# Calculated mean nearest-neighbour distance, formation energy and density of states near the Fermi level of crystals that contain vanadium

Listed here are 10 crystals that contain vanadium together with their mean nearest-neighbour distance, formation energy and density of states near the Fermi level. The calculations used LDA as implemented in VASP 6.6.1.

| crystal | mean nearest-neighbour distance (Å) | formation energy (eV/atom) | DOS within 0.2 eV of the Fermi level (states/eV per atom) |
|---|---|---|---|
| TiVO3 (R3c) | 1.951 | −3.017 | 0.6 |
| HfVW2N2 (P4mm) | 2.119 | −0.961 | 0.4 |
| V3Ni (Pm-3n) | 2.352 | −0.172 | 1.5 |
| VO (rock salt) | 2.046 | −1.881 | 1.1 |
| Nb3V2CN4 (R-3m) | 2.115 | −1.216 | 0.6 |
| VMo3N4 (P-3m1) | 2.110 | −1.019 | 0.4 |
| TiVSi2Ge2 (F222) | 2.516 | −0.473 | 0.3 |
| VIrO4 (Cmmm) | 1.903 | −1.954 | 0.5 |
| TiVC2 (P4/mmm) | 2.080 | −0.723 | 0.4 |
| TiVCrN3 (P3m1) | 2.028 | −1.428 | 0.7 |

Crystals with a higher formation energy mostly have a larger mean nearest-neighbour distance as well. TiVC2 and Nb3V2CN4 go against this: TiVC2 has the higher formation energy of the two (−0.723 eV/atom against −1.216 eV/atom), yet its mean nearest-neighbour distance is smaller, 2.080 Å against 2.115 Å. The mean nearest-neighbour distance is largest for TiVSi2Ge2 and smallest for VIrO4, at 2.516 Å and 1.903 Å respectively.